## A table of formation energy, mean nearest-neighbour distance and density for crystals of space group P4/mmm

We start with a table of 6 crystals of space group P4/mmm. Its columns show the formation energy, mean nearest-neighbour distance and density, each calculated with the unnamed code at the r2SCAN level.

```
crystal,formation energy (eV/atom),mean nearest-neighbour distance (Å),density (g/cm³)
HfTi2PbO6,-2.569,2.080,8.320
YAlBi2O6,-1.933,2.102,7.861
Ti4CN3,-1.744,2.113,5.291
Cs2InPBr6,-1.228,2.935,4.358
TiTaNb2C4,-0.826,2.221,8.761
AlInPt5,-0.542,2.593,16.301
```

The mean nearest-neighbour distance and the formation energy tend to rise together in this table, although not without exception. Compared with TiTaNb2C4, Cs2InPBr6 has the larger mean nearest-neighbour distance (2.935 Å against 2.221 Å), yet its formation energy of -1.228 eV/atom is lower than the -0.826 eV/atom of TiTaNb2C4. Although HfTi2PbO6 and Ti4CN3 are almost level in mean nearest-neighbour distance (2.080 Å against 2.113 Å), the formation energy of HfTi2PbO6 is -2.569 eV/atom and that of Ti4CN3 is -1.744 eV/atom. The mean nearest-neighbour distance ranges from 2.080 Å for HfTi2PbO6 up to 2.935 Å for Cs2InPBr6.